Formation energy, elastic constant C13 and density of crystals of space group P-62m

Here we list 12 crystals of space group P-62m together with their formation energy, elastic constant C13 and density. The values are results of PET-OMAD-S calculations that we run in UPET.

| crystal | formation energy (eV/atom) | C13 (GPa) | density (g/cm³) |
|---|---|---|---|
| Mg4PCl5 | -1.4819 | 14.3 | 2.1 |
| TaV5N6 | -1.2889 | 168.2 | 8.3 |
| Mg4PBr5 | -1.2637 | 13.1 | 3.1 |
| CsKS2 | -0.9720 | 12.6 | 2.9 |
| Lu3CuTe2S3 | -0.9410 | 27.7 | 5.0 |
| CaHgAs | -0.6745 | 34.6 | 7.5 |
| YAgSn | -0.6623 | 58.8 | 7.7 |
| Pt6Si2Sn | -0.4989 | 183.4 | 16.1 |
| CaAgGe | -0.4727 | 50.4 | 5.9 |
| Pt5Mo | -0.2168 | 198.9 | 19.9 |
| HfAgSn | -0.1806 | 104.2 | 11.1 |
| PdWGe | 0.0357 | 191.1 | 13.5 |

Of all crystals in the table, Pt5Mo has the highest elastic constant C13 (198.9 GPa) and CsKS2 the lowest (12.6 GPa). The table shows a tendency for elastic constant C13 and density to rise together. Compare Mg4PCl5 with Mg4PBr5: Mg4PCl5 has the higher elastic constant C13, 14.3 GPa against 13.1 GPa, while its density of 2.1 g/cm³ is lower than the 3.1 g/cm³ of Mg4PBr5.